### Crystals that contain gallium compared by formation energy, mean nearest-neighbour distance and minimum direct gap

This entry covers 13 crystals that contain gallium. Their formation energy, mean nearest-neighbour distance and minimum direct gap come from r2SCAN+rVV10 calculations run in VASP.

```
crystal,formation energy (eV/atom),mean nearest-neighbour distance (Å),minimum direct gap (eV)
Ga2SeS (R3m),-0.7333,2.3957,1.7
Al2GaSbP2 (P3m1),-0.4144,2.4072,0.3
AlGaAu2S4 (I-4),-0.6157,2.3218,0.8
GaBAs2 (Aem2),0.2557,2.0482,0.9
Ga2HgSe4 (I-4),-0.5893,2.4528,1.4
ScGaO3 (Pnma),-3.0242,1.9830,5.2
GaAs (wurtzite),-0.4247,2.4435,1.0
Ga6AsN5 (R32),-0.1283,1.8996,0.3
GaInO3 (Pnma),-2.0177,2.0122,2.5
YGaInN3 (Imm2),-0.7232,2.2082,1.2
Na2AlGaS4 (I-4),-1.3216,2.3796,3.8
Al2GaAsP2 (P3m1),-0.6088,2.3760,2.1
GaBP2 (P-6m2),0.4035,2.0782,0.9
```

A higher formation energy tends to come with a smaller minimum direct gap in this table. GaAs and AlGaAu2S4 go against this: GaAs has a formation energy of -0.4247 eV/atom and AlGaAu2S4 one of -0.6157 eV/atom, but the minimum direct gap is 1.0 eV for GaAs and 0.8 eV for AlGaAu2S4, so that of GaAs is larger.